### Results for point defects in crystals that contain tin: maximum shift of a host atom, defect formation energy and outward shift of the neighbours

We calculated the maximum shift of a host atom, defect formation energy and outward shift of the neighbours of 13 point defects in crystals that contain tin with PET-OMat-S as implemented in UPET, and the values are collected in the table.

| crystal | crystal structure | defect | max. shift of a host atom (Å) | defect formation energy (eV) | mean outward shift of neighbours (Å) |
|---|---|---|---|---|---|
| ZrSnSe4 | Imma | Se-on-Sn antisite, cell of 24 atoms | 0.16 | 1.534 | −0.1 |
| Hf3Sn3N8 | R-3m | N vacancy (next to 3 Hf and 1 Sn), cell of 27 atoms | 0.20 | 2.178 | 0.0 |
| Al2SnPbO6 | R3 | Al vacancy (site 2 of 2), cell of 39 atoms | 0.41 | 6.759 | 0.2 |
| Si2GeSn3N8 | Pm | Si vacancy (site 1 of 2), cell of 27 atoms | 0.57 | 9.820 | 0.3 |
| ZnSnO3 | R32 | Zn vacancy, cell of 39 atoms | 0.20 | 5.460 | 0.1 |
| Si5Ge5SnC | Pm | C-on-Ge antisite (site 1 of 5), cell of 24 atoms | 0.47 | 2.048 | −0.3 |
| Ge7Sn | P3m1 | Ge vacancy (site 6 of 7), cell of 31 atoms | 0.44 | 2.395 | −0.2 |
| Si4SnC | P3m1 | Si vacancy (next to 3 C and 1 Si), −1.6% biaxial strain in the (0001) plane, cell of 23 atoms | 1.96 | −1.017 | −0.4 |
| Si5SnC6 | P3m1 | Si-on-Sn antisite, cell of 48 atoms | 0.24 | −3.297 | −0.2 |
| Nb2SnC | P6_3/mmc | Nb vacancy, cell of 31 atoms | 0.09 | 2.672 | 0.0 |
| SiGeSn2O8 | P2 | Sn-on-Ge antisite, cell of 48 atoms | 0.16 | 0.528 | 0.1 |
| Hf2SiSnO8 | I-4m2 | Hf vacancy (8-fold site), cell of 23 atoms | 0.39 | 17.240 | 0.3 |
| Mg2SiSnN4 | I-4 | Mg vacancy (site 1 of 2), cell of 31 atoms | 0.23 | 6.139 | 0.2 |

In most cases, a higher defect formation energy was accompanied by a larger outward shift of the neighbours. The trend was broken by the Ge vacancy in Ge7Sn and the Sn-on-Ge antisite in SiGeSn2O8: although the defect formation energy was higher for the Ge vacancy in Ge7Sn (2.395 eV) than for the Sn-on-Ge antisite in SiGeSn2O8 (0.528 eV), the outward shift of the neighbours of the Ge vacancy in Ge7Sn was smaller, at −0.2 Å against 0.1 Å. With 17.240 eV, the Hf vacancy in Hf2SiSnO8 showed the highest defect formation energy of all entries. At the other end, the defect formation energy of the Si-on-Sn antisite in Si5SnC6 was −3.297 eV.